**Table of mean nearest-neighbour distance and work function for films with (110) faces that contain iridium**

My calculations with PBEsol in GPAW 26.7.0 gave the mean nearest-neighbour distance and work function of the 7 films with (110) faces that contain iridium shown in the table.

```
crystal         crystal structure                     film  mean nearest-neighbour distance (Å)  work function (eV)
Al2CoIr(110)                    –   8 Å, Al at the surface                                 2.48               5.022
AlCoIrGe(110)                   –   8 Å, Ge at the surface                                 2.50               4.890
Al3Ga2Ir5(110)                  –  11 Å, Ga at the surface                                 2.54               5.072
AlIr(110)               CsCl type                   10.6 Å                                 2.54               5.081
AgIrRu2(110)                    –   8 Å, Ag at the surface                                 2.61               4.952
Cu5Au3Ir2(110)                  –  10 Å, Ir at the surface                                 2.62               5.366
IrRu2Ge(110)                    –   8 Å, Ge at the surface                                 2.65               4.577
```

The work function and the mean nearest-neighbour distance do not seem to be related in any clear way here. I found the largest work function for Cu5Au3Ir2(110), at 5.366 eV, while the smallest belongs to IrRu2Ge(110), at 4.577 eV.